Results for crystals that contain cadmium: band gap, formation energy and mean nearest-neighbour distance

Listed here are band gap, formation energy and mean nearest-neighbour distance for 10 crystals that contain cadmium. They were obtained from calculations with VASP 6.6.1 at the PBE level. The mean atomic mass requires no calculation beyond the formula of each crystal.

```
crystal	structure	band gap (eV)	formation energy (eV/atom)	mean atomic mass (u)	mean nearest-neighbour distance (Å)
ZnCdW2O8	P2	2.9	-1.8865	56.12	1.9056
CdPb3S4	R-3m	0.7	-0.5221	107.78	2.9164
In2Cd3SiO8	Cm	0.4	-1.5095	51.64	2.0186
Zn3Cd3TeS5	P3m1	0.2	-0.6279	68.44	2.4364
CdSnAs2	I-42d	0.0	-0.1330	95.24	2.6692
In3Cd2Ag3	P-6m2	0.0	0.0284	111.61	3.0030
CrCdO2	Cmmm	0.0	-1.1057	49.10	2.0878
CdSnTeSe	R3m	0.0	-0.3558	109.42	2.9864
CdCuSn2O4	Imm2	0.0	-0.9101	59.67	2.0840
Cd2Sn2Te3Se	P4/mmm	0.0	-0.3181	115.50	3.0377
```

In general, the mean nearest-neighbour distance is larger where the mean atomic mass is higher. The relation is a tendency, not a rule. The tendency does not hold for ZnCdW2O8 compared with CrCdO2. With a higher mean atomic mass (56.12 u, against 49.10 u for CrCdO2), ZnCdW2O8 has a smaller mean nearest-neighbour distance, 1.9056 Å against 2.0878 Å. At the upper end of the mean nearest-neighbour distance range is Cd2Sn2Te3Se with 3.0377 Å. At the lower end is ZnCdW2O8 with 1.9056 Å.